## Computed data for point defects in crystals that contain antimony: change in volume per atom and distance to the site's neighbours

For 11 point defects in crystals that contain antimony, the table gives the change in volume per atom and distance to the site's neighbours as calculated with r2SCAN in VASP 6.6.1.

```
crystal      crystal structure                      defect  change in volume (%)  mean distance to neighbours (Å)
Ga5Sb3As2                  R3m                      20% Ge                   2.5                            2.612
In3SbP2                   C222                      25% Si                   1.0                            2.591
AlGa2SbAs2                P3m1  Se-doped, cell of 24 atoms                   1.6                            2.598
Al2GaSb3                  P3m1                    6.25% Hg                   0.5                            2.779
Ga6SbAs5                  P31m  Cd-doped, cell of 36 atoms                   1.0                            2.603
Ga2InBi2Sb                P3m1  Pb-doped, cell of 24 atoms                   3.2                            3.008
CsHgSb                P6_3/mmc                    12.5% Sn                   0.1                            2.830
ZrCoSb            half-Heusler  Te-doped, cell of 24 atoms                   0.0                            2.611
In5Sb3As2                  R3m                    6.67% Mg                  −0.7                            2.711
BaSrCa2Sb2O               I4mm  As-doped, cell of 35 atoms                   4.1                            2.760
Y3Au3Sb4                 I-43d                    16.7% Hg                   1.6                            2.997
```

The data show no clear connection between the distance to the site's neighbours and the change in volume per atom. Crystals that contain arsenic (4 in the table) average 2.631 Å in distance to the site's neighbours, the others 2.797 Å. In the table, the largest distance to the site's neighbours belongs to Pb-doped Ga2InBi2Sb (3.008 Å) and the smallest distance to the site's neighbours to In3SbP2 with 25% Si (2.591 Å). A pair with similar distance to the site's neighbours but clearly different change in volume per atom is Ga5Sb3As2 with 20% Ge (2.612 Å, 2.5 %) and Te-doped ZrCoSb (2.611 Å, 0.0 %).